### Calculated lattice parameter c, mean nearest-neighbour distance, minimum optical phonon frequency and density of crystals of space group I4/mmm that contain gold

The table lists the lattice parameter c, mean nearest-neighbour distance, minimum optical phonon frequency and density of 6 crystals of space group I4/mmm that contain gold, all calculated with PBEsol in SIESTA.

```
crystal	c (Å)	mean nearest-neighbour distance (Å)	min. optical phonon at Γ (cm⁻¹)	density (g/cm³)
CaAu2Si2	10.01	2.5966	59.7	8.70
TiAu2	8.59	2.7785	134.2	14.90
ScAu2	8.78	2.8549	110.0	13.62
ZrAu2	8.77	2.8797	122.3	14.83
Hf2Au	11.53	2.9389	94.8	15.51
YAu2	9.00	2.9928	90.5	13.28
```

Crystals with a larger lattice parameter c mostly have a lower minimum optical phonon frequency. With a lattice parameter c of 11.53 Å, Hf2Au exceeds CaAu2Si2 (10.01 Å) in this respect, yet the minimum optical phonon frequency of Hf2Au, 94.8 cm⁻¹, is higher than that of CaAu2Si2, 59.7 cm⁻¹. At 134.2 cm⁻¹, the minimum optical phonon frequency of TiAu2 is the highest in the set. That of CaAu2Si2, 59.7 cm⁻¹, is the lowest.